This table gives mean nearest-neighbour distance and surface energy for 7 films with (010) faces. They were computed in SevenNet 0.13.0 at the SevenNet-0 level.

```
crystal       crystal structure    film  mean nearest-neighbour distance (Å)  surface energy (J/m²)
NbFeO4(010)                Cmmm  10.1 Å                                1.992                    0.4
ScInN2(010)                Pmmn   4.6 Å                                2.200                    0.7
Sc2GaN3(010)               Immm   6.7 Å                                2.183                    1.0
Ge2N2O(010)              Cmc2_1   5.8 Å                                1.769                    1.5
NiPtSi2(010)             Pmc2_1  22.9 Å                                2.343                    1.6
Si2GeN4(010)             P2_1/m   5.9 Å                                1.693                    2.3
TaNb(010)                  Cmme   9.4 Å                                2.813                    2.4
```

Of all entries, TaNb(010) has the largest mean nearest-neighbour distance (2.813 Å) and Si2GeN4(010) the smallest (1.693 Å). The surface energy and the mean nearest-neighbour distance show no clear relation in this table.